Point defects in crystals that contain silicon and their calculated density of states near the Fermi level and outward shift of the neighbours

Here we collect 10 point defects in crystals that contain silicon together with their density of states near the Fermi level and outward shift of the neighbours. Every value was calculated with r2SCAN, using the unnamed plane-wave code.

```
crystal,crystal structure,defect,DOS within 0.4 eV of the Fermi level (states/eV per atom),mean outward shift of neighbours (Å)
BaSc4Si3,P4/mmm,"Si vacancy (5-fold site), cell of 31 atoms",0.705,0.101
BaSi2,CdI2 type,"Si-on-Ba antisite, cell of 27 atoms",0.287,0.069
Si9C,R3m,"Si vacancy (site 6 of 9), cell of 39 atoms",0.135,-0.283
NbSi2,P6_422,"Nb-on-Si antisite, cell of 27 atoms",0.332,0.019
TiTaSi4,Amm2,"Si-on-Ti antisite, cell of 30 atoms",0.334,-0.028
Si5Ge3Sn6,Cm,"Sn-on-Si antisite (next to 2 Si and 2 Sn), cell of 28 atoms",0.074,0.172
Ta5Si3,P6_3/mcm,"Si vacancy, cell of 31 atoms",0.564,0.003
NiSi2,I4/mcm,"Ni-on-Si antisite, +0.8% biaxial strain in the (001) plane, cell of 24 atoms",0.301,0.121
Si3Sn,R-3m,"Si vacancy (next to 1 Si and 3 Sn), cell of 31 atoms",0.162,-0.281
Pt3IrSi4,Pm,"Si vacancy (site 4 of 4), cell of 31 atoms",0.217,-0.013
```

Of all the crystals in the table, the Si vacancy in BaSc4Si3 has the highest density of states near the Fermi level, 0.705 states/eV per atom, and the Sn-on-Si antisite in Si5Ge3Sn6 the lowest, 0.074 states/eV per atom. If we sort the crystals by outward shift of the neighbours, their density of states near the Fermi level follows no clear pattern.